# Density of states near the Fermi level and Fermi velocity of crystals of the WC type

Calculated values of the density of states near the Fermi level and Fermi velocity for 10 crystals of the WC type are collected in the table. The calculations used LDA in GPAW. Structures were not relaxed with the method used here but earlier, with r2SCAN. One column is not a calculated result: the mean atomic mass, which is fixed by the formula.

```
crystal  mean atomic mass (u)  DOS within 0.2 eV of the Fermi level (states/eV per atom)  mean Fermi velocity (×10⁵ m/s)
AgAu                    152.4                                                       0.29                           12.71
GaP                      50.3                                                       0.39                           10.68
AlCu                     45.3                                                       0.24                            8.35
MoP                      63.5                                                       0.42                            5.92
PtRu                    148.1                                                       1.39                            3.57
MnCo                     56.9                                                       1.30                            3.23
NbP                      61.9                                                       0.34                            2.99
NbCo                     75.9                                                       1.43                            2.99
TaCo                    119.9                                                       1.58                            2.63
TiCo                     53.4                                                       1.30                            2.30
```

Looking at the Fermi velocity column, the highest value belongs to AgAu (12.71 ×10⁵ m/s) and the lowest to TiCo (2.30 ×10⁵ m/s). In most cases, a crystal with a higher Fermi velocity has a lower density of states near the Fermi level.

PtRu goes against this tendency. Its Fermi velocity is higher than that of NbP (3.57 ×10⁵ m/s against 2.99 ×10⁵ m/s), yet its density of states near the Fermi level, 1.39 states/eV per atom, is higher than the 0.34 states/eV per atom of NbP. Splitting the table, the 4 crystals that contain cobalt give a mean Fermi velocity of 2.79 ×10⁵ m/s and the remaining ones 7.37 ×10⁵ m/s.